We ran r2SCAN+rVV10 calculations in the unnamed plane-wave code for 12 point defects in crystals that contain lead, and the table gives their maximum shift of a host atom and outward shift of the neighbours.

\begin{tabular}{lrrrr}
\hline
crystal & crystal structure & defect & max. shift of a host atom (Å) & mean outward shift of neighbours (Å) \\
\hline
SnPb5Se2S4 & Cmmm & S-on-Pb antisite (site 3 of 3), cell of 24 atoms & 0.273 & 0.1 \\
SnPb5Te4S2 & Pm & Pb-on-Te antisite (site 3 of 4), cell of 24 atoms & 0.103 & 0.0 \\
PbS & rock salt & S-on-Pb antisite, cell of 32 atoms & 0.273 & 0.0 \\
Ba2ScPbO6 & Fm-3m & Ba vacancy, cell of 29 atoms & 0.151 & 0.1 \\
CdPbPF & P4/nmm & Pb-on-P antisite, cell of 32 atoms & 0.129 & 0.0 \\
Pd3Pb2As & R-3m & As vacancy, cell of 23 atoms & 0.168 & 0.0 \\
SnPbTeS & R3m & S vacancy, cell of 27 atoms & 0.132 & -0.1 \\
YTaPb2O6 & Amm2 & Pb vacancy, cell of 29 atoms & 0.702 & 0.4 \\
PbBr2 & P3m1 & Br vacancy (site 2 of 6), cell of 35 atoms & 0.403 & -0.3 \\
CaTi2PbO6 & P4mm & Ca-on-Ti antisite (site 2 of 2), cell of 40 atoms & 0.259 & 0.2 \\
Pb4TeSe3 & Pm-3m & Te vacancy, cell of 31 atoms & 0.166 & -0.2 \\
ZrTi2Pb3O9 & Cm & Zr-on-Pb antisite (5-fold site), cell of 30 atoms & 0.622 & -0.2 \\
\hline
\end{tabular}

The Pb vacancy in YTaPb2O6 tops the table in maximum shift of a host atom with 0.702 Å, while the Pb-on-Te antisite in SnPb5Te4S2 comes last with 0.103 Å. Knowing the maximum shift of a host atom of a crystal in this table tells little about its outward shift of the neighbours. A mean maximum shift of a host atom of 0.433 Å holds for the 4 crystals that contain oxygen, compared with 0.206 Å for the others.